## Computed maximum zone-centre phonon frequency without LO shift, longitudinal speed of sound and Debye temperature of crystals of space group P-4m2 that contain sulfur

This data set holds 12 crystals of space group P-4m2 that contain sulfur with their maximum zone-centre phonon frequency without LO shift, longitudinal speed of sound and Debye temperature, all calculated with PET-OMat-S using UPET 0.3.1.

```
crystal    max. phonon at Γ, no LO shift (cm⁻¹)  longitudinal speed of sound (km/s)  elastic Debye temperature (K)
ZrSnS4                                    317.1                                4.21                          281.5
ZnCuS2                                    300.3                                4.89                          274.7
PtSnS4                                    341.6                                3.89                          265.3
BeCuS2                                    543.8                                5.92                          386.6
Zr2SiGeS2                                 309.9                                6.52                          498.1
CdHgS2                                    263.3                                3.54                          191.1
Hg2TeS                                    193.7                                2.83                          141.9
CdZnS2                                    291.5                                4.62                          278.8
Cd2TeS                                    220.9                                3.49                          181.8
ZnBeS2                                    551.1                                6.48                          472.7
CdCuS2                                    281.3                                4.24                          210.5
Zn2TeS                                    247.4                                4.19                          260.6
```

Of all entries, ZnBeS2 had the highest maximum zone-centre phonon frequency without LO shift, at 551.1 cm⁻¹, and Hg2TeS the lowest, at 193.7 cm⁻¹. Where the maximum zone-centre phonon frequency without LO shift was higher, the Debye temperature was mostly higher too. PtSnS4 and Zr2SiGeS2 did not fit this. The maximum zone-centre phonon frequency without LO shift of PtSnS4 was higher (341.6 cm⁻¹ against 309.9 cm⁻¹), but its Debye temperature, 265.3 K, was lower than the 498.1 K of Zr2SiGeS2. Averaged over the 3 crystals that contain tellurium, the maximum zone-centre phonon frequency without LO shift was 220.7 cm⁻¹. For the remaining crystals the mean was 355.5 cm⁻¹. Along Zn2TeS 247.4 cm⁻¹, Cd2TeS 220.9 cm⁻¹, Hg2TeS 193.7 cm⁻¹, one element moved down its group while the others stayed the same, and each step lowered the maximum zone-centre phonon frequency without LO shift.